**Density of states near the Fermi level and volume per atom of crystals of four elements**

We calculated the density of states near the Fermi level and volume per atom of 18 crystals of four elements with PBEsol in VASP 6.6.1, and the results are listed below. The mean atomic mass is included for reference and follows from the formula alone.

| crystal | structure | mean atomic mass (u) | DOS within 0.2 eV of the Fermi level (states/eV per atom) | volume per atom (Å³) |
|---|---|---|---|---|
| MnFe2PtB4 | Pm | 51 | 0.57 | 8.528 |
| HfNb2VC4 | R3m | 58 | 0.41 | 10.724 |
| Zr2HfTi2N5 | Immm | 53 | 0.38 | 10.807 |
| Sc2CuSiN4 | P-6m2 | 30 | 0.47 | 11.461 |
| HfCo2NiSi4 | Pm | 58 | 0.54 | 12.755 |
| AlNi2PtIr4 | R-3m | 139 | 1.33 | 13.278 |
| GaCo2Pt2Ge | P-6m2 | 108 | 0.98 | 13.429 |
| TiCoCuAg | P4mm | 70 | 0.89 | 13.469 |
| Ti2Ta2Si3Ge | Pmm2 | 77 | 0.50 | 15.295 |
| TaNbW2Mo4 | R-3m | 128 | 0.45 | 15.889 |
| InCd2PO2 | I4/mmm | 67 | 0.11 | 17.233 |
| AlIn3SbN3 | R3m | 67 | 0.31 | 17.871 |
| TaSi3Ge3C | P3m1 | 62 | 0.29 | 18.462 |
| GaInTe2H2 | Pmm2 | 74 | 0.27 | 18.901 |
| Al2Ga3Bi2P3 | R3m | 77 | 0.14 | 24.464 |
| Ba2ZrTiSe6 | P-3m1 | 89 | 0.31 | 26.092 |
| Mg2Sn2Te3S | Pmmm | 88 | 0.10 | 26.737 |
| BaHg2AsP | P4mm | 129 | 0.12 | 29.279 |

The density of states near the Fermi level and the volume per atom mostly pull in opposite directions here: a higher density of states near the Fermi level usually comes with a smaller volume per atom. Not every crystal fits, though. TiCoCuAg has a higher density of states near the Fermi level than HfNb2VC4 (0.89 states/eV per atom against 0.41 states/eV per atom), yet a larger volume per atom (13.469 Å³ against 10.724 Å³).